**Carbon-doped crystals: distance to the site's neighbours and change in volume per atom**

Calculations with PBE in GPAW 26.7.0 gave the distance to the site's neighbours and change in volume per atom of 14 carbon-doped crystals, which are listed in the table.

| crystal | crystal structure | defect | mean distance to neighbours (Å) | change in volume (%) |
|---|---|---|---|---|
| Si3N4 | P31c | C-doped, cell of 28 atoms | 1.8252 | 1.1 |
| ZrN | rock salt | C-doped, cell of 32 atoms | 2.2821 | 0.5 |
| Hf2Si2SeS | P4mm | C-doped, cell of 24 atoms | 2.3538 | -1.8 |
| BN | wurtzite | C-doped, cell of 36 atoms | 1.5848 | 0.8 |
| Si3Ge | Imm2 | C-doped, cell of 32 atoms | 2.0559 | -4.2 |
| Al4AsP3 | P-4m2 | C-doped, +1.5% biaxial strain in the (001) plane, cell of 32 atoms | 2.0364 | -2.3 |
| Si7Sn | P-43m | C-doped, cell of 32 atoms | 2.0727 | -3.7 |
| Si | diamond | C-doped, cell of 54 atoms | 2.0452 | -2.2 |
| Si5Ge6Sn | Pm | C-doped, cell of 24 atoms | 2.0727 | -5.2 |
| Si5Ge | C2/m | C-doped, cell of 24 atoms | 2.0674 | -5.3 |
| Si2Ge | Cm | C-doped, cell of 36 atoms | 2.0231 | -3.7 |
| Al4InAs2P3 | R3m | C-doped, cell of 30 atoms | 2.0361 | -3.5 |
| GaBAs2 | P-4m2 | C-doped, cell of 32 atoms | 2.1735 | 0.3 |
| Al4SbAsP2 | P-42m | C-doped, cell of 32 atoms | 2.0219 | -3.4 |

In this set, the distance to the site's neighbours did not follow the change in volume per atom in any clear way.